# Crystals of space group P-6m2: density, formation energy and volume per atom

For 14 crystals of space group P-6m2, density, formation energy and volume per atom were calculated with SevenNet-l3i5, using SevenNet. The table gives the results. Unlike the other columns, the mean atomic mass needs no calculation. The formula fixes it.

| crystal | density (g/cm³) | formation energy (eV/atom) | mean atomic mass (u) | volume per atom (Å³) |
|---|---|---|---|---|
| AgAu2Pd | 14.5 | -0.06 | 152 | 17.4 |
| Sr2Cd5Pt5 | 10.8 | -0.51 | 143 | 22.0 |
| GaCu2Bi | 8.9 | 0.08 | 101 | 19.0 |
| La2BeAs2Te | 4.6 | -0.95 | 94 | 33.7 |
| TaWMo2P4 | 7.8 | -0.23 | 85 | 18.2 |
| TaNbCo6 | 10.8 | -0.23 | 78 | 12.1 |
| TaCu2BrN2 | 8.6 | -0.07 | 69 | 13.3 |
| TiNbCo6 | 8.6 | -0.23 | 62 | 11.9 |
| Ti6GaSn | 5.7 | -0.35 | 59 | 17.2 |
| Ti6GaAs | 5.6 | -0.47 | 54 | 16.1 |
| CrMo3N4 | 8.4 | -0.41 | 49 | 9.8 |
| VMo2C3 | 7.7 | -0.23 | 46 | 10.1 |
| Sc2GaInO6 | 5.0 | -2.53 | 37 | 12.4 |
| MgCuO2 | 4.4 | -1.56 | 30 | 11.2 |

As a rule, where the formation energy is higher, the density is higher too. The tendency does not always hold. For TaWMo2P4, the formation energy is higher than for Sr2Cd5Pt5 (-0.23 eV/atom against -0.51 eV/atom), and still its density is lower (7.8 g/cm³ against 10.8 g/cm³). GaCu2Bi has the highest formation energy in the table, 0.08 eV/atom. Sc2GaInO6 has the lowest, -2.53 eV/atom.